The volume per atom and elastic constant C13 of crystals that contain hafnium

For 8 crystals that contain hafnium, the volume per atom and elastic constant C13 come from calculations with PET-MAD-S 1.6 in UPET. The table collects them.

```
crystal              volume per atom (Å³)  C13 (GPa)
HfNb2VN4 (P-6m2)                   10.361         98
ZrHf2Ti2N5 (I4/mmm)                11.048         96
HfTa2NbC4 (I4/mmm)                 11.387         80
ZrHf5N6 (P-62m)                    11.598         90
Hf2Nb2C3N (R3m)                    11.672        159
ZrHf4CN4 (R3m)                     11.922        148
HfO2 (rutile)                      12.526        156
Hf3P2S3 (P-62m)                    19.398         21
```

In this table, the elastic constant C13 and the volume per atom show no clear relation. The mean volume per atom is 11.320 Å³ for the 5 crystals that contain nitrogen, and 14.437 Å³ for the others.